# Computed volumes per atom for crystals that contain lanthanum

We calculated the volumes per atom of 7 crystals that contain lanthanum with PBEsol, using Quantum ESPRESSO, and collected the results in this table. The mean atomic mass column comes straight from the chemical formula, not from the calculations.

```
crystal       structure  volume per atom (Å³)  mean atomic mass (u)
La4Al3GaO12         R-3                 11.04                 44.91
LaYGa2O6          I-42m                 11.22                 46.33
LaSc6GaN8          C2/m                 11.91                 36.90
SrLaInO4           I4mm                 15.04                 57.91
LaZnNi2        P6_3/mmc                 15.72                 80.42
LaTiS2N      I2_12_12_1                 17.48                 52.98
La4Mn3FeSi4        Pmm2                 19.68                 74.05
```

Crystals with a higher mean atomic mass tend to have a larger volume per atom as well. La4Al3GaO12 doesn't follow this tendency: its mean atomic mass is higher than that of LaSc6GaN8 (44.91 u against 36.90 u), yet its volume per atom is smaller (11.04 Å³ against 11.91 Å³). The mean volume per atom is 11.39 Å³ across the 3 crystals that contain gallium, compared with 16.98 Å³ across the others. Keep in mind that these results say nothing about whether each crystal can be made. Some are known only from calculations.